Computed density and volume per atom of crystals that contain silver

We calculated the density and volume per atom of 8 crystals that contain silver with HSE12. The runs were done in the unnamed code. The table below collects the results. The calculations do not produce the mean atomic mass. We obtain it from the formula of each crystal.

```
crystal	mean atomic mass (u)	density (g/cm³)	volume per atom (Å³)
CuAgHgSiTe4 (I-4)	113.8	6.353	29.75
CuAgHgSnSe4 (I-4)	100.8	6.342	26.40
Cd2Ag3BiO6 (C2/m)	71.1	7.547	15.65
Ag5Sn (R32)	109.7	9.815	18.55
AgPt (P4/nmm)	151.5	15.537	16.19
TiCu4Ag (F-43m)	68.3	8.428	13.46
TiAlAg2 (P4/mmm)	72.6	7.160	16.85
Ag2HgSiTe4 (I-42m)	119.4	6.284	31.54
```

We observe an inverse trend between the volume per atom and the density. Exceptions may occur. Compare Ag5Sn with Cd2Ag3BiO6. The volume per atom is larger for Ag5Sn (18.55 Å³ against 15.65 Å³). The density is higher for Ag5Sn (9.815 g/cm³ against 7.547 g/cm³).

Density is mean atomic mass over volume per atom. For Ag5Sn, the volume per atom is larger than for Cd2Ag3BiO6, but the mean atomic mass is also larger, 109.7 u against 71.1 u. The mass difference dominates. Hence Ag5Sn is the denser crystal. Ag2HgSiTe4 has the largest volume per atom in the table, at 31.54 Å³. TiCu4Ag has the smallest, at 13.46 Å³. Calculations of this kind do not establish that each crystal can be made. Some of these crystals exist only on paper.